Exercise: comparing mean nearest-neighbour distance, Fermi velocity and formation energy across crystals of two elements

We start from a table of 7 crystals of two elements. The columns give the mean nearest-neighbour distance, Fermi velocity and formation energy, which were obtained from PBEsol calculations run in VASP 6.6.1.

| crystal | structure | mean nearest-neighbour distance (Å) | mean Fermi velocity (×10⁵ m/s) | formation energy (eV/atom) |
|---|---|---|---|---|
| MnN | wurtzite | 1.8332 | 2.8 | -0.38 |
| CrC | WC type | 2.0183 | 3.8 | -0.14 |
| TiO | rock salt | 2.1143 | 5.9 | -2.48 |
| CrCo | P4/mmm | 2.4428 | 4.0 | 0.00 |
| MgSi2 | CdI2 type | 2.5232 | 8.8 | 0.05 |
| MgZn | CsCl type | 2.8210 | 12.9 | -0.06 |
| InGe | NiAs type | 2.8802 | 9.9 | 0.23 |

If we sort by formation energy, InGe comes out on top with 0.23 eV/atom and TiO ends up last with -2.48 eV/atom. There is a clear tendency here: where the mean nearest-neighbour distance is larger, the formation energy is usually higher too. A departure from this is found for TiO and MnN. Although the mean nearest-neighbour distance of TiO is larger (2.1143 Å versus 1.8332 Å), its formation energy is lower (-2.48 eV/atom versus -0.38 eV/atom).